This table summarises the density of states near the Fermi level and density of 20 crystals of three elements. The values are not measured but were calculated with LDA in CP2K.

\begin{tabular}{lrrr}
\hline
crystal & structure & DOS within 0.2 eV of the Fermi level (states/eV per atom) & density (g/cm³) \\
\hline
YSc2N3 & I4/mmm & 0.031 & 5.1 \\
Ga4AsN3 & Cm & 0.076 & 6.0 \\
Ga2AsN & P3m1 & 0.134 & 5.8 \\
Al4AsN3 & P3m1 & 0.135 & 3.6 \\
SiSn3C6 & R3m & 0.162 & 5.9 \\
InBSb2 & P3m1 & 0.229 & 6.2 \\
GeSn5C4 & R3m & 0.285 & 6.8 \\
ScNiO3 & P4mm & 0.288 & 5.0 \\
HgGeSb2 & R3m & 0.314 & 6.9 \\
YNiC2 & Amm2 & 0.322 & 6.2 \\
Ti2GaC & P6\_3/mmc & 0.332 & 5.7 \\
ZrGeSb & P4/nmm & 0.339 & 7.8 \\
AlCu2Sn3 & Fmm2 & 0.351 & 7.7 \\
NaNiO2 & C2/m & 0.354 & 5.1 \\
CoBN2 & P-6m2 & 0.390 & 4.0 \\
GePb6C & Pm & 0.417 & 10.5 \\
CaNi2Si2 & I4/mmm & 0.570 & 4.9 \\
TiMoS4 & Pm & 0.572 & 4.5 \\
Ti3MoSi4 & Pmmm & 0.589 & 5.3 \\
Ti2AsC & R-3m & 0.767 & 5.9 \\
\hline
\end{tabular}

The density is highest for GePb6C, at 10.5 g/cm³, and lowest for Al4AsN3, at 3.6 g/cm³. In these data, knowledge of the density of states near the Fermi level gives little indication of the density. A mean density of 8.0 g/cm³ is found for the 4 crystals that contain germanium, as against 5.4 g/cm³ for the rest of the table.